# Crystals that contain germanium, calculated density of states near the Fermi level, mean nearest-neighbour distance and formation energy

For 7 crystals that contain germanium, the density of states near the Fermi level, mean nearest-neighbour distance and formation energy were calculated with PBEsol using VASP. The results are given below.

| crystal | DOS within 0.2 eV of the Fermi level (states/eV per atom) | mean nearest-neighbour distance (Å) | formation energy (eV/atom) |
|---|---|---|---|
| TiMoGe (R3m) | 0.9 | 2.6233 | 0.026 |
| LaVGe4 (F222) | 0.7 | 2.7597 | -0.068 |
| NbMo3Si3Ge (Pm) | 0.5 | 2.5151 | -0.302 |
| NiMoGe4 (R-3m) | 0.4 | 2.4653 | 0.022 |
| NiIr3Si3Ge (Pm) | 0.3 | 2.3979 | -0.614 |
| Si3Ge2PbC2 (Pmm2) | 0.2 | 2.0791 | 0.376 |
| GeSn3C4 (R3m) | 0.2 | 2.0233 | 0.986 |

The density of states near the Fermi level and the mean nearest-neighbour distance generally rise together across the table. The tendency does not hold for TiMoGe and LaVGe4. Although TiMoGe has the higher density of states near the Fermi level, 0.9 states/eV per atom compared with 0.7 states/eV per atom, its mean nearest-neighbour distance of 2.6233 Å is smaller than the 2.7597 Å of LaVGe4.